The table lists the surface energy and mean nearest-neighbour distance of 10 films with (111) faces. All values were calculated with MACE-MPA-0 in MACE.

| crystal | crystal structure | film | surface energy (J/m²) | mean nearest-neighbour distance (Å) |
|---|---|---|---|---|
| W(111) | bcc | 7.3 Å | 3.946 | 2.6258 |
| Fe(111) | bcc | 8.2 Å | 2.716 | 2.4187 |
| TaIr3(111) | Cu3Au type | 4.5 Å | 2.550 | 2.6360 |
| Rh(111) | fcc | 4.4 Å | 1.894 | 2.6928 |
| MnPt3(111) | Cu3Au type | 20.1 Å | 1.687 | 2.7644 |
| Fe3Ge(111) | Cu3Au type | 6.2 Å | 1.641 | 2.5379 |
| AuPt3(111) | Cu3Au type | 4.6 Å | 1.269 | 2.7765 |
| LuGa3(111) | Cu3Au type | 12.2 Å | 0.899 | 2.9147 |
| CeO2(111) | fluorite | 12.5 Å | 0.579 | 2.3446 |
| Cs2WCl6(111) | Fm-3m | 6.1 Å | 0.068 | 2.6778 |

In this table the mean nearest-neighbour distance and the surface energy show no clear relation. Of all entries, LuGa3(111) has the largest mean nearest-neighbour distance: 2.9147 Å. At the other end is CeO2(111), with 2.3446 Å.